Volume per atom and density of crystals with the hcp structure

Here we look at 7 crystals with the hcp structure. The table shows their volume per atom and density. We calculated these values with PBEsol+D3, using Quantum ESPRESSO 7.5.

```
crystal  volume per atom (Å³)  density (g/cm³)
Rh                       13.4             12.8
In                       25.0              7.6
V                        13.0              6.5
Ge                       18.0              6.7
Co                       10.2              9.6
Ir                       13.9             22.9
Ag                       16.3             11.0
```

The density is highest for Ir. Its value is 22.9 g/cm³. The density is lowest for V. Its value is 6.5 g/cm³. The volume per atom does not rise or fall in any clear way with the density. For these crystals, the two seem unrelated. To find the density in g/cm³, start with the mean atomic mass in u. Divide it by the volume per atom in Å³. Then multiply by 1.6605.